Crystals of space group I4/mmm that contain palladium: mean nearest-neighbour distance, formation energy and density

Listed here are mean nearest-neighbour distance, formation energy and density for 16 crystals of space group I4/mmm that contain palladium. They were obtained from calculations with SIESTA 5.4.2 at the PBEsol level. The mean atomic mass requires no calculation beyond the formula of each crystal.

| crystal | mean atomic mass (u) | mean nearest-neighbour distance (Å) | formation energy (eV/atom) | density (g/cm³) |
|---|---|---|---|---|
| Au2Pd | 166.79 | 2.76 | -0.0476 | 16.979 |
| InPd3 | 108.52 | 2.78 | -0.4533 | 11.451 |
| SrPd2As2 | 90.06 | 2.70 | -0.8064 | 7.585 |
| In4Pd3 | 111.22 | 2.83 | -0.4288 | 10.026 |
| K2PdF4 | 37.23 | 2.23 | -2.2266 | 3.676 |
| Hf2Pd | 154.47 | 2.85 | -0.5332 | 13.660 |
| Pd3Pt | 128.59 | 2.74 | -0.0152 | 14.699 |
| Pd2Pt | 135.97 | 2.74 | -0.0146 | 15.470 |
| CaPd2As2 | 80.55 | 2.65 | -0.7537 | 7.095 |
| HfAlPd2 | 104.58 | 2.75 | -0.8645 | 10.819 |
| CuPdSn | 96.23 | 2.64 | -0.2801 | 9.727 |
| Y2PdO4 | 49.75 | 2.13 | -2.7543 | 6.487 |
| Au3Pd5 | 140.38 | 2.79 | -0.0425 | 15.082 |
| CuPd3 | 95.70 | 2.68 | -0.0397 | 11.563 |
| Zr2Pd | 96.29 | 2.87 | -0.5041 | 8.232 |
| NbPd3 | 103.04 | 2.74 | -0.4724 | 11.433 |

The mean nearest-neighbour distance ranges from 2.13 Å for Y2PdO4 to 2.87 Å for Zr2Pd. In general, the mean atomic mass is higher where the mean nearest-neighbour distance is larger. The relation is a tendency, not a rule. Zr2Pd and Pd2Pt do not follow this tendency. Zr2Pd has the larger mean nearest-neighbour distance (2.87 Å against 2.74 Å), but its mean atomic mass (96.29 u) is lower than that of Pd2Pt (135.97 u).